The following maximum atomic spin moment, density of states near the Fermi level and degree of spin polarisation near the Fermi level values were obtained from Quantum ESPRESSO calculations with rSCAN. The set comprised 7 crystals that contain nickel. The structures were not relaxed in these runs. They had been relaxed earlier with PBE. The mean atomic mass listed was obtained from the formula of each crystal.

```
crystal	structure	mean atomic mass (u)	max. spin moment of an atom (μB)	DOS within 0.2 eV of the Fermi level (states/eV per atom)	degree of spin polarisation (%)
MnFeNi2	Pmmm	57.04	3.76	0.6	50.0
Hf2CoNi3Si4	C222	70.43	1.10	0.4	7.1
NiPd	R-3m	82.56	0.95	0.9	70.3
NiPd	C2/m	82.56	0.92	1.3	80.7
NiPd	CsCl type	82.56	0.92	1.1	80.2
FeNiPdPt	Pmmm	104.01	3.60	0.6	55.2
Ni2Pt	Immm	104.16	0.86	1.3	76.9
```

The largest maximum atomic spin moment in the table belonged to MnFeNi2, at 3.76 μB, and the smallest to Ni2Pt, at 0.86 μB. As a rule, where the density of states near the Fermi level was higher, the maximum atomic spin moment was smaller. The trend did not hold for MnFeNi2 compared with Hf2CoNi3Si4. Although MnFeNi2 had the higher density of states near the Fermi level (0.6 states/eV per atom versus 0.4 states/eV per atom), its maximum atomic spin moment (3.76 μB) was larger than that of Hf2CoNi3Si4 (1.10 μB).